Crystals that contain tin: volume per atom, Poisson's ratio and Debye temperature

For 21 crystals that contain tin I have put together the volume per atom, Poisson's ratio and Debye temperature below. None of these numbers are measured. They come from SevenNet-l3i5 calculations run in SevenNet 0.13.0.

```
crystal             volume per atom (Å³)  Poisson's ratio  elastic Debye temperature (K)
HfSi2SnO8 (P-1)                     10.2             0.26                          651.0
Li2SnTeO6 (R3)                      10.8             0.23                          567.1
Si7SnC8 (P3m1)                      11.2             0.26                          816.1
Cd4SiSnO8 (P2/m)                    12.3             0.36                          370.1
ZrHf2SnO8 (Cmmm)                    12.9             0.31                          489.5
Cu6PdSn (P4/mmm)                    13.6             0.38                          274.6
Ba3Ti2SnO9 (Cmm2)                   13.8             0.24                          498.4
HfSnO4 (C2/m)                       14.2             0.38                          349.5
Ca2ZrSnO6 (Pm)                      14.3             0.33                          428.1
Ba2SnPbO6 (P4/mmm)                  15.6             0.24                          410.9
Li2Sn2O5 (Ccc2)                     15.8             0.32                          296.4
Pt3Sn (Cu3Au type)                  16.8             0.40                          205.6
SnPbTeO2 (I4mm)                     20.0             0.34                          173.9
Cd3SnS4 (Cmmm)                      21.8             0.35                          238.6
Ge2SnS3 (P-3m1)                     21.8             0.29                          299.2
Si4Ge5Sn (Cm)                       23.2             0.30                          323.3
Si3Sn (P-4m2)                       24.0             0.27                          353.1
Sn3PbSeS3 (Imma)                    26.2             0.31                          219.6
Si7Sn5 (P3m1)                       26.4             0.30                          281.7
Sn4TeSe3 (Cmmm)                     28.9             0.29                          206.3
Si3Sn5 (P3m1)                       29.6             0.36                          198.7
```

Of the crystals in the table, Si3Sn5 has the largest volume per atom (29.6 Å³) and HfSi2SnO8 the smallest volume per atom (10.2 Å³). The volume per atom and the Debye temperature mostly move in opposite directions here, with a larger volume per atom usually meaning a lower Debye temperature. An example that does not fit is Si3Sn, whose volume per atom of 24.0 Å³ is larger than the 13.6 Å³ of Cu6PdSn, while its Debye temperature, at 353.1 K, is higher than the 274.6 K of Cu6PdSn. The same kind of exception shows up for Si7Sn5 and SnPbTeO2. Going by volume per atom, Si7Sn5 is ahead with 26.4 Å³ to 20.0 Å³, and still its Debye temperature of 281.7 K is higher than the 173.9 K we get for SnPbTeO2. The 10 crystals that contain oxygen have a mean volume per atom of 14.0 Å³, the others one of 22.1 Å³.